For 18 films with (110) faces that contain cobalt, the density of states near the Fermi level and maximum atomic spin moment were calculated with r2SCAN using VASP. The results are collected in the following table. The crystal structures were relaxed beforehand with PBEsol.

| crystal | crystal structure | film | DOS within 0.2 eV of the Fermi level (states/eV per atom) | max. spin moment of an atom (μB) |
|---|---|---|---|---|
| Co3IrRu(110) | I4mm | 7.4 Å | 1.078 | 2.032 |
| CrFeCoGe(110) | F-43m | 4.0 Å | 1.065 | 2.111 |
| V3CoRu2(110) | – | 13 Å, Co at the surface | 1.003 | 1.565 |
| CoNiPt(110) | I4mm | 5.6 Å | 1.000 | 2.197 |
| Co3Ni2Ru(110) | Pmmm | 6.1 Å | 0.990 | 1.971 |
| CoNiPd2(110) | Pmmm | 8.5 Å | 0.944 | 2.193 |
| MnCo(110) | CsCl type | 6.0 Å | 0.907 | 3.718 |
| Co2Ni(110) | I4/mmm | 8.6 Å | 0.830 | 2.029 |
| CoNi(110) | P4/mmm | 8.6 Å | 0.823 | 2.090 |
| MnGaCo2(110) | Heusler | 8.0 Å | 0.748 | 3.574 |
| Al2CoRu(110) | P4/mmm | 6.2 Å | 0.692 | 1.076 |
| ZrGaCo2(110) | Heusler | 4.2 Å | 0.680 | 0.837 |
| Mn2Fe5Co3(110) | – | 10 Å, Mn at the surface | 0.650 | 3.537 |
| Mn2CoGe(110) | F-43m | 4.0 Å | 0.618 | 3.946 |
| AlFe3Co2(110) | P4/mmm | 3.9 Å | 0.601 | 2.999 |
| Co5W4Si6(110) | – | 9 Å, W at the surface | 0.554 | 0.446 |
| HfCoIrSi2(110) | Cmme | 9.5 Å | 0.448 | 0.825 |
| Mn2CoPd(110) | P4/mmm | 8.3 Å | 0.414 | 3.979 |

The table does not suggest any clear connection between the maximum atomic spin moment and the density of states near the Fermi level. The maximum atomic spin moment ranges from 0.446 μB for Co5W4Si6(110) to 3.979 μB for Mn2CoPd(110). Averaged over the 5 crystals that contain manganese, the maximum atomic spin moment is 3.751 μB. For the others the average is 1.721 μB.